### Calculated defect formation energy and maximum gap near the Fermi level of point defects in crystals that contain tellurium

The table below lists the calculated defect formation energy and maximum gap near the Fermi level of 14 point defects in crystals that contain tellurium. All values were obtained with PBEsol in GPAW.

```
crystal      crystal structure                                                              defect  defect formation energy (eV)  max. gap near the Fermi level (eV)
HgZnTe2                    R3m                                        Zn vacancy, cell of 27 atoms                           1.9                               0.263
Cd3TeSeS                  P3m1                                   Se interstitial, cell of 25 atoms                           1.3                               0.266
Mn2TeSe                   R-3m                                        Te vacancy, cell of 27 atoms                           2.3                               0.315
BiSb3Te3Se3                  –  Se-on-Sb antisite (next to 3 Se and 3 Te), sheet, cell of 20 atoms                           1.2                               0.342
ZnTe                    P6_3mc                                   Te interstitial, cell of 37 atoms                           2.4                               0.438
GaCuTe2                  I-42d                                        Cu vacancy, cell of 31 atoms                           0.3                               0.529
K2Ag2TeSe                 P4mm                                    K interstitial, cell of 25 atoms                           1.6                               0.562
BiSb3Te6                     –            Sb-on-Te antisite (site 2 of 6), sheet, cell of 20 atoms                           0.9                               0.615
MoTe2                        –                          Mo-on-Te antisite, sheet, cell of 36 atoms                           3.9                               0.631
MnCd4Te5                   I-4                         Te vacancy (next to 4 Cd), cell of 29 atoms                           2.6                               0.771
Zn2Cd2TeSe3               P3m1                         Cd vacancy (next to 4 Se), cell of 31 atoms                           2.9                               0.797
Ga6TeSe5                     –                   Se vacancy (site 3 of 3), sheet, cell of 35 atoms                           2.9                               0.803
WTe2                         –                           W-on-Te antisite, sheet, cell of 36 atoms                           4.6                               0.908
ZnCd2TeSe2                  Cm                Se vacancy (next to 2 Cd and 2 Zn), cell of 35 atoms                           2.7                               1.033
```

- The largest maximum gap near the Fermi level in the table belongs to the Se vacancy in ZnCd2TeSe2 (1.033 eV), and the smallest belongs to the Zn vacancy in HgZnTe2 (0.263 eV).
- There is a broad tendency for the defect formation energy to be higher in crystals whose maximum gap near the Fermi level is larger.
- An exception is the Cu vacancy in GaCuTe2: its maximum gap near the Fermi level is larger than that of the Zn vacancy in HgZnTe2 (0.529 eV against 0.263 eV), yet its defect formation energy is lower (0.3 eV against 1.9 eV).

All defects considered are neutral, with energies given for atoms exchanged with the pure elements.